## Results: density of states near the Fermi level and formation energy for crystals of space group I4/mmm

The table below lists the density of states near the Fermi level and formation energy of 9 crystals of space group I4/mmm, which I calculated with revPBE in SIESTA 5.4.2. The mean atomic mass needs no calculation beyond the formula itself.

```
crystal   DOS within 0.2 eV of the Fermi level (states/eV per atom)  formation energy (eV/atom)  mean atomic mass (u)
BaRu2P2                                                         0.3                       -0.96                  80.3
LaPd2As2                                                        0.3                       -0.87                 100.3
ScAu2                                                           0.4                       -0.79                 146.3
BaPd2As2                                                        0.5                       -0.78                 100.0
ZrCo2Si2                                                        0.5                       -0.76                  53.1
HfNi2Si2                                                        0.5                       -0.73                  70.4
HfAu2                                                           0.5                       -0.53                 190.8
Al2Mo                                                           1.0                       -0.09                  50.0
W3Mo2                                                           0.5                        0.00                 148.7
```

On the whole, the formation energy is higher where the density of states near the Fermi level is higher. One pair that does not fit is Al2Mo (density of states near the Fermi level 1.0 states/eV per atom, formation energy -0.09 eV/atom) and W3Mo2 (density of states near the Fermi level 0.5 states/eV per atom, formation energy 0.00 eV/atom). The density of states near the Fermi level of Al2Mo is higher, and still its formation energy is lower.